A table of effective hole mass and minimum direct gap for sheets that contain sulfur

The table below gives the effective hole mass and minimum direct gap for 7 sheets that contain sulfur. All numbers come from PBE+D3(BJ) calculations run in Quantum ESPRESSO 7.5.

| crystal | form | hole mass (mₑ) | minimum direct gap (eV) |
|---|---|---|---|
| In8Se5S3 | 2 layers | 4.079 | 1.246 |
| In3Se2S | 2 layers | 2.965 | 1.238 |
| Cd2SbPS6 | 2 layers | 0.623 | 1.375 |
| GeSn3S8 | single layer | 0.431 | 1.232 |
| Sn2Se3S | 2 layers | 0.399 | 0.828 |
| Sn5Se7S3 | single layer | 0.334 | 0.801 |
| CaBiS2F | 2 layers | 0.092 | 0.554 |

The minimum direct gap ranges from 0.554 eV for CaBiS2F to 1.375 eV for Cd2SbPS6. The minimum direct gap and the effective hole mass seem to rise together. There may be exceptions to this. The trend does not hold for Cd2SbPS6 and In8Se5S3. Cd2SbPS6 has a minimum direct gap of 1.375 eV, while In8Se5S3 has 1.246 eV. However, Cd2SbPS6 has an effective hole mass of 0.623 mₑ, which is smaller than the 4.079 mₑ of In8Se5S3. A similar minimum direct gap does not mean a similar effective hole mass. In8Se5S3 and GeSn3S8 show this with a minimum direct gap of 1.246 eV and 1.232 eV, but an effective hole mass of 4.079 mₑ and 0.431 mₑ.